The table lists the minimum direct gap, ionisation energy and electron affinity of 15 sheets that contain germanium, calculated with r2SCAN+rVV10 in VASP 6.6.1.

```
crystal                      form  minimum direct gap (eV)  ionisation energy (eV)  electron affinity (eV)
GeI2                     3 layers                    2.375                     6.0                    3.69
GeSnS3               single layer                    2.228                     5.9                    3.63
TiGeO3               single layer                    2.216                     6.0                    4.12
GeO                      5 layers                    1.597                     5.0                    3.87
GeH                      2 layers                    1.462                     5.0                    3.55
GeS                      4 layers                    1.423                     5.0                    3.57
GeSnSeS                  2 layers                    1.368                     4.9                    3.85
GeSe                     3 layers                    1.300                     4.9                    3.65
Ge4TeSe3                 2 layers                    1.206                     4.8                    3.57
GeSnBi4Te8           single layer                    1.123                     5.1                    4.22
Sc2Ge2S5                 2 layers                    1.075                     6.1                    5.03
Ge2TeSe                  2 layers                    0.971                     4.4                    3.46
GeSn2Se6                 2 layers                    0.947                     6.2                    5.49
Ge2Sb2Se5            single layer                    0.775                     5.3                    4.58
Ge2Sb2S5    turned 180°, S over S                    0.748                     5.5                    4.76
```

Electron affinity and ionisation energy are positively correlated in this set: crystals whose electron affinity is larger mostly have a higher ionisation energy. Compared with GeSnS3, GeO combines a larger electron affinity (3.87 eV versus 3.63 eV) with a lower ionisation energy (5.0 eV versus 5.9 eV), contrary to the tendency stated above.

GeSnBi4Te8 and GeI2 form another such case. With 4.22 eV, GeSnBi4Te8 has a larger electron affinity than GeI2 with 3.69 eV, but its ionisation energy is lower, at 5.1 eV against 6.0 eV. Among the entries, 3 crystals contain tellurium. Their mean ionisation energy is 4.8 eV, against 5.5 eV for the rest of the table. No crystal in the table exceeds the ionisation energy of GeSn2Se6 (6.2 eV), and none falls below that of Ge2TeSe (4.4 eV).